# Calculation results for point defects in crystals that contain sulfur, defect formation energy, gap between filled and empty levels and maximum shift of a host atom

Below are 8 point defects in crystals that contain sulfur. For each, the defect formation energy, gap between filled and empty levels and maximum shift of a host atom were calculated. The calculations used PBE+D3(BJ) in Quantum ESPRESSO.

| crystal | crystal structure | defect | defect formation energy (eV) | gap between filled and empty levels (eV) | max. shift of a host atom (Å) |
|---|---|---|---|---|---|
| SnS2 | CdI2 type | Li interstitial, −1.2% biaxial strain in the (0001) plane, cell of 28 atoms | −1.7 | 0.000 | 0.25 |
| Ga4Se3S | P3m1 | Li interstitial, cell of 33 atoms | −0.3 | 0.000 | 0.16 |
| CuBiSCl2 | Cmcm | S interstitial, cell of 31 atoms | 1.0 | 0.854 | 1.08 |
| SnSeS | P3m1 | S vacancy (site 2 of 4), cell of 35 atoms | 1.4 | 0.385 | 0.63 |
| BiSCl | Pnma | S-on-Cl antisite, cell of 24 atoms | 2.3 | 0.204 | 0.07 |
| GaInS2 | R3m | In vacancy, cell of 27 atoms | 2.6 | 0.000 | 1.74 |
| Al4TeSe2S | P3m1 | Se vacancy (site 1 of 2), cell of 31 atoms | 3.5 | 0.138 | 0.23 |
| AlPS4 | P222 | P vacancy (site 2 of 2), cell of 23 atoms | 4.2 | 0.022 | 0.77 |

Here the maximum shift of a host atom does not follow the defect formation energy in any clear pattern. The defect formation energy is highest for the P vacancy in AlPS4 and lowest for the Li interstitial in SnS2. The values are 4.2 eV and −1.7 eV.

The defects are neutral. Their energies are for atoms exchanged with the pure elements.